**Formation energies across a set of crystals that contain gallium**

The table lists 8 crystals that contain gallium together with their formation energies, as calculated with PBE in Quantum ESPRESSO. The mean atomic mass needs no calculation, since the formula fixes it.

\begin{tabular}{lrrr}
\hline
crystal & structure & formation energy (eV/atom) & mean atomic mass (u) \\
\hline
Al2GaBN4 & Ama2 & -0.9281 & 24 \\
YGaN2 & Pmc2\_1 & -0.9038 & 47 \\
GaInN2 & P-4m2 & -0.1276 & 53 \\
AlGaPN & Pmc2\_1 & -0.5515 & 35 \\
AlGa3InAs5 & Cm & -0.3427 & 73 \\
GaIn5AsN5 & Cm & 0.0873 & 66 \\
AlGaCu2S4 & I-4 & -0.6995 & 44 \\
Sc8AlGaN10 & R-3m & -1.6169 & 30 \\
\hline
\end{tabular}

None of the other crystals reaches the formation energy of GaIn5AsN5, which is 0.0873 eV/atom, and none goes below that of Sc8AlGaN10, which is -1.6169 eV/atom. As a rough rule here, the higher the mean atomic mass, the higher the formation energy. YGaN2 and AlGaPN go against this. The mean atomic mass of YGaN2 is higher (47 u versus 35 u), but its formation energy, -0.9038 eV/atom, is lower than the -0.5515 eV/atom of AlGaPN.